The table below lists the density, volume per atom and formation energy of 13 crystals that contain cobalt, as calculated with SevenNet-l3i5 in SevenNet 0.13.0. The column of mean atomic masses was derived from the formulas, not from the calculations.

| crystal | structure | mean atomic mass (u) | density (g/cm³) | volume per atom (Å³) | formation energy (eV/atom) |
|---|---|---|---|---|---|
| NbCo2MoSi2 | Pmn2_1 | 60 | 7.700 | 13.043 | -0.653 |
| MnCo3 | P4/mmm | 58 | 9.450 | 10.181 | 0.049 |
| CoIrW | Imma | 145 | 17.457 | 13.792 | -0.091 |
| Co2Ni2Pt | R3m | 86 | 11.841 | 12.070 | 0.040 |
| FeCoPt2 | Pmmm | 126 | 15.712 | 13.342 | -0.149 |
| VCo2Si | Heusler | 49 | 7.155 | 11.423 | -0.458 |
| CoNiW2Si2 | R-3m | 90 | 10.238 | 14.638 | 0.051 |
| FeCoAuPd | Pmmm | 105 | 12.188 | 14.243 | 0.064 |
| Al6CoCu4Ru | P2/m | 48 | 5.774 | 13.806 | -0.278 |
| Co3Ni2Ag | P-3m1 | 67 | 9.262 | 12.013 | 0.126 |
| CoCu2Pt | R3m | 95 | 12.429 | 12.729 | 0.033 |
| Co3PdSi8 | Cmmm | 42 | 5.200 | 13.517 | -0.431 |
| CoCu | NiAs type | 61 | 8.879 | 11.454 | 0.129 |

At one end of the range lies CoIrW, whose density of 17.457 g/cm³ is the highest in the table. At the other end lies Co3PdSi8, with 5.200 g/cm³. A tendency can be seen in the table: where the mean atomic mass is higher, the density is usually higher too.

An exception to this is found in CoCu and MnCo3. The mean atomic mass of CoCu is higher (61 u against 58 u), yet its density is lower, at 8.879 g/cm³ compared with 9.450 g/cm³. It may be asked why CoCu is less dense than MnCo3 despite its heavier atoms. The answer lies in the volume per atom, which is 11.454 Å³ for CoCu and 10.181 Å³ for MnCo3. Density being mass per volume, the larger volume decides the comparison. Averaged over the 3 crystals that contain platinum, the density comes to 13.327 g/cm³, against 9.330 g/cm³ for the crystals that do not. The calculations do not decide whether all the crystals can be made, and some of them have not been made at all.